### Films that contain strontium: band gap, mean nearest-neighbour distance and electron affinity

We calculated the band gap, mean nearest-neighbour distance and electron affinity of 8 films that contain strontium with r2SCAN, using the unnamed code. The results are shown in the table below.

```
crystal	crystal structure	film	band gap (eV)	mean nearest-neighbour distance (Å)	electron affinity (eV)
SrBi2O6(11-20)	P-31m	11.1 Å	1.32	2.11	5.94
SrW2O6(010)	C2/m	4.4 Å	3.00	1.88	3.57
SrMoO4(001)	I4_1/a	9.1 Å	4.14	1.90	3.30
SrB2C2(100)	I4/mcm	10.8 Å	1.42	1.74	3.14
Sr2ZrTiO6(100)	I4/m	8.4 Å	3.36	2.05	2.90
SrCl2(100)	Pnnm	9.9 Å	5.74	2.85	2.03
Ra4Ba6Sr5S15(100)	–	11 Å, Ra at the surface	2.14	3.02	1.55
SrO2(100)	Cmcm	10.3 Å	2.98	1.82	1.27
```

The mean nearest-neighbour distance spans a range from 1.74 Å for SrB2C2(100) up to 3.02 Å for Ra4Ba6Sr5S15(100). These are the smallest and largest values in the table. The mean nearest-neighbour distance and the band gap show no clear connection in these results.